Computed minimum direct gap and volume per atom for crystals of space group I4/mmm

Using PBE as implemented in GPAW 26.7.0, we computed the minimum direct gap and volume per atom of 7 crystals of space group I4/mmm. The table below summarizes these values. Unlike the other columns, the mean atomic mass comes from the formula rather than from the calculations.

```json
[
  {"crystal": "Y2AlN3", "minimum direct gap (eV)": 0.72, "volume per atom (Å³)": 13.1, "mean atomic mass (u)": 41.1},
  {"crystal": "CsRb3Br2Cl2", "minimum direct gap (eV)": 4.45, "volume per atom (Å³)": 42.3, "mean atomic mass (u)": 77.5},
  {"crystal": "Pb3Te2S", "minimum direct gap (eV)": 0.34, "volume per atom (Å³)": 32.6, "mean atomic mass (u)": 151.5},
  {"crystal": "BaLi2Se2", "minimum direct gap (eV)": 1.71, "volume per atom (Å³)": 23.5, "mean atomic mass (u)": 61.8},
  {"crystal": "SiO2", "minimum direct gap (eV)": 5.30, "volume per atom (Å³)": 18.1, "mean atomic mass (u)": 20.0},
  {"crystal": "Y2TeO2", "minimum direct gap (eV)": 2.24, "volume per atom (Å³)": 19.3, "mean atomic mass (u)": 67.5},
  {"crystal": "Sr2TiO4", "minimum direct gap (eV)": 2.16, "volume per atom (Å³)": 14.0, "mean atomic mass (u)": 41.0}
]
```

The largest volume per atom in the table belongs to CsRb3Br2Cl2 (42.3 Å³), and the smallest belongs to Y2AlN3 (13.1 Å³). In general, the mean atomic mass is higher where the volume per atom is larger, although the trend is not strict. Compare SiO2 with Y2AlN3. The volume per atom is larger for SiO2 (18.1 Å³ against 13.1 Å³), but the mean atomic mass of SiO2 is lower (20.0 u against 41.1 u). Averaged over the 3 crystals that contain oxygen, the volume per atom is 17.1 Å³, compared with 27.9 Å³ for the remaining ones.